Computed volume per atom and density of crystals of two elements

Calculations with PET-OMAD-S in UPET supplied the volume per atom and density shown here for 12 crystals of two elements. Values of mean atomic mass follow from the formula alone.

```json
[
  {"crystal": "CO2 (Fd-3m)", "volume per atom (Å³)": 10.4, "mean atomic mass (u)": 14.7, "density (g/cm³)": 2.351},
  {"crystal": "TiO2 (P3_121)", "volume per atom (Å³)": 19.6, "mean atomic mass (u)": 26.6, "density (g/cm³)": 2.256},
  {"crystal": "Al2Ru (P4/mmm)", "volume per atom (Å³)": 16.5, "mean atomic mass (u)": 51.7, "density (g/cm³)": 5.199},
  {"crystal": "Ni2Cu3 (I4/mmm)", "volume per atom (Å³)": 10.8, "mean atomic mass (u)": 61.6, "density (g/cm³)": 9.428},
  {"crystal": "Zr2C (CdI2 type)", "volume per atom (Å³)": 16.9, "mean atomic mass (u)": 64.8, "density (g/cm³)": 6.357},
  {"crystal": "Zr3N (R-3c)", "volume per atom (Å³)": 17.5, "mean atomic mass (u)": 71.9, "density (g/cm³)": 6.818},
  {"crystal": "Cu3Ru (P4/mmm)", "volume per atom (Å³)": 12.0, "mean atomic mass (u)": 72.9, "density (g/cm³)": 10.114},
  {"crystal": "Ti2Pd3 (Cmcm)", "volume per atom (Å³)": 15.0, "mean atomic mass (u)": 83.0, "density (g/cm³)": 9.174},
  {"crystal": "PdRu3 (Cu3Au type)", "volume per atom (Å³)": 13.6, "mean atomic mass (u)": 102.4, "density (g/cm³)": 12.506},
  {"crystal": "NbIn3 (Fm-3m)", "volume per atom (Å³)": 21.6, "mean atomic mass (u)": 109.3, "density (g/cm³)": 8.388},
  {"crystal": "Au8S (F-43m)", "volume per atom (Å³)": 18.9, "mean atomic mass (u)": 178.6, "density (g/cm³)": 15.668},
  {"crystal": "BaPb2 (CdI2 type)", "volume per atom (Å³)": 36.5, "mean atomic mass (u)": 183.9, "density (g/cm³)": 8.377}
]
```

As a rule, though not always, the entries with a higher density also show a higher mean atomic mass. For Cu3Ru (density 10.114 g/cm³, mean atomic mass 72.9 u) and BaPb2 (density 8.377 g/cm³, mean atomic mass 183.9 u), the tendency fails: the higher density belongs to Cu3Ru, yet its mean atomic mass is lower.

More room per atom decides the case of BaPb2 and Cu3Ru: 36.5 Å³ against 12.0 Å³. With density equal to mean atomic mass over volume per atom, this makes BaPb2 the less dense crystal despite its heavier atoms. Ni2Cu3 is another exception: its density is higher than that of Zr3N (9.428 g/cm³ vs. 6.818 g/cm³), yet its mean atomic mass is lower (61.6 u vs. 71.9 u). Volume per atom explains why Zr3N is less dense than Ni2Cu3 although its atoms are heavier: 17.5 Å³ against 10.8 Å³. Density is mean atomic mass divided by this volume. NbIn3 and BaPb2 have nearly the same density (8.388 g/cm³ and 8.377 g/cm³) but clearly different mean atomic mass: 109.3 u against 183.9 u. Au8S has the highest density in the table, at 15.668 g/cm³, and TiO2 the lowest, at 2.256 g/cm³.